The table lists the elastic constant C12, density and Young's modulus of 10 crystals of three elements. All values were calculated with PET-OMat-S in UPET.

```
crystal   structure  C12 (GPa)  density (g/cm³)  Young's modulus (GPa)
TaSnS8         P422         39            4.140                  60.60
In2AsP         R-3m         38            6.200                  72.23
Fe4Si3Sn         R3         96            7.140                 219.63
CoPdSe2        R-3m         55            7.221                  71.91
Rb2PtCl6      Fm-3m          9            3.589                  18.55
ScInPd2     Heusler        109            8.660                  87.97
VMn5Co4      P4/mmm        125            7.928                 214.96
FeCo6Pt      P4/mmm        109           10.805                 215.75
MgNi2O3       P-3m1        109            5.543                 253.29
Ti2Si3C5       P3m1         97            3.440                 232.26
```

VMn5Co4 has the highest elastic constant C12, with 125 GPa. Rb2PtCl6 has the lowest, with 9 GPa. As a rule, a higher elastic constant C12 goes with a higher Young's modulus in this table. The tendency does not hold for ScInPd2 and Fe4Si3Sn. The elastic constant C12 of ScInPd2 is 109 GPa, that of Fe4Si3Sn is 96 GPa. The Young's modulus of ScInPd2 is 87.97 GPa, that of Fe4Si3Sn is 219.63 GPa, so it is lower for ScInPd2. VMn5Co4 and Ti2Si3C5 also depart from the tendency: VMn5Co4 has the higher elastic constant C12 (125 GPa against 97 GPa), yet its Young's modulus is lower (214.96 GPa against 232.26 GPa).